## Crystals that contain germanium compared by volume per atom and density

Computed with PBE (VASP): volume per atom and density for 18 crystals that contain germanium. Mean atomic mass comes straight from the formula, not from the calculations.

```
crystal      structure  volume per atom (Å³)  mean atomic mass (u)  density (g/cm³)
Ti3Mo3SiGe2      P-62m                 15.62                  67.2            7.144
Ti3Pt3SiGe2       P3m1                 17.62                 100.2            9.448
Ga4GeO8           C2/m                 11.36                  36.9            5.393
Si7Ge3C4            Cm                 14.36                  33.0            3.821
Al3Pd4Ge            R3                 14.97                  72.4            8.031
Ir7SiGe           P3m1                 15.32                 160.7           17.421
NbVSiGe           Pmmm                 15.22                  61.1            6.673
Au4Si3Ge3        P-6m2                 19.63                 109.0            9.222
Ta2WGe6           C222                 16.11                 109.1           11.241
Ge7Sn3             R3m                 27.63                  86.5            5.196
Lu2Ge2O5         P-3m1                 15.21                  63.9            6.886
Ge4TeSe3           R3m                 25.06                  81.9            5.426
Ni4SiGe3            Pm                 13.40                  60.1            7.447
HfTi3Si2Ge2       Pmmm                 16.22                  65.4            6.699
Si6GeSn             Cm                 22.49                  45.0            3.321
CoNiGe2           Pmm2                 13.11                  65.7            8.327
Li2AlGaGe2         R3m                 18.19                  42.6            3.892
LaMn2Ge2        I4/mmm                 18.31                  78.8            7.149
```

Crystals with a higher density mostly have a higher mean atomic mass too. One exception is Ni4SiGe3. Its density is higher than that of Ge7Sn3 (7.447 g/cm³ vs 5.196 g/cm³), but its mean atomic mass is lower (60.1 u vs 86.5 u).

Ge7Sn3 has heavier atoms than Ni4SiGe3 but is still less dense. Its atoms take up more room, 27.63 Å³ against 13.40 Å³, and with density being mean atomic mass over volume per atom, that settles it. CoNiGe2 and Ge4TeSe3 also break the trend: CoNiGe2 has the higher density (8.327 g/cm³ against 5.426 g/cm³), yet its mean atomic mass is lower (65.7 u against 81.9 u). Although the atoms of Ge4TeSe3 are heavier, each takes up 25.06 Å³ compared with 13.11 Å³ in CoNiGe2. Density is mean atomic mass divided by volume per atom, so Ge4TeSe3 ends up the less dense of the two. The highest density belongs to Ir7SiGe (17.421 g/cm³) and the lowest to Si6GeSn (3.321 g/cm³).